# Computed substitution energy, maximum gap near the Fermi level, distance to the site's neighbours and change in volume per atom for bromine-doped crystals

For 11 bromine-doped crystals, the substitution energy, maximum gap near the Fermi level, distance to the site's neighbours and change in volume per atom were calculated with rev-vdW-DF2 using VASP. The results are tabulated below.

| crystal | crystal structure | defect | substitution energy (eV) | max. gap near the Fermi level (eV) | mean distance to neighbours (Å) | change in volume (%) |
|---|---|---|---|---|---|---|
| PbSb2Te4 | R-3m | Br-doped, cell of 28 atoms | -0.247 | 0.26 | 3.067 | 0.53 |
| Ge2As2Te5 | P-3m1 | Br-doped, cell of 36 atoms | -0.414 | 0.30 | 3.056 | -0.15 |
| SbSeI | P2_1/c | Br-doped, cell of 36 atoms | -0.223 | 1.23 | 2.997 | -0.67 |
| Sc2Ge2S5 | P-3m1 | Br-doped, cell of 36 atoms | 1.145 | 0.84 | 2.935 | 2.38 |
| GeSb2Se4 | R3m | Br-doped, cell of 28 atoms | -0.325 | 0.23 | 2.856 | 1.84 |
| ZnPbS2 | R3m | Br-doped, cell of 28 atoms | 0.136 | 0.98 | 2.735 | 2.01 |
| WMo3Te6Se2 | P3m1 | Br-doped, cell of 36 atoms | 0.954 | 0.53 | 2.698 | -0.13 |
| WMoTe3S | P3m1 | Br-doped, cell of 24 atoms | 0.948 | 0.31 | 2.665 | 2.07 |
| Mo2Te3Se | P3m1 | Br-doped, cell of 24 atoms | 0.363 | 0.45 | 2.656 | -1.04 |
| Mo2Se3S | P3m1 | Br-doped, cell of 24 atoms | 0.988 | 0.41 | 2.651 | 0.14 |
| WMo3S8 | Pmm2 | Br-doped, cell of 24 atoms | 1.510 | 0.52 | 2.646 | 1.23 |

A larger distance to the site's neighbours tended to go with a lower substitution energy in this table. Against this tendency, the substitution energy of Br-doped Sc2Ge2S5 (1.145 eV) was higher than that of Br-doped Mo2Te3Se (0.363 eV), even though Br-doped Sc2Ge2S5 had the larger distance to the site's neighbours (2.935 Å against 2.656 Å).

The 3 crystals that contain antimony had a mean substitution energy of -0.265 eV. The others had a mean of 0.704 eV. Although the distance to the site's neighbours was almost equal for Br-doped Mo2Te3Se and Br-doped WMo3S8 (2.656 Å, 2.646 Å), the substitution energy was 0.363 eV for Br-doped Mo2Te3Se and 1.510 eV for Br-doped WMo3S8. At the top of the range for substitution energy stood Br-doped WMo3S8 with 1.510 eV, and at the bottom stood Br-doped Ge2As2Te5 with -0.414 eV. The defects were neutral. Their energies were taken with atoms exchanged with the pure elements.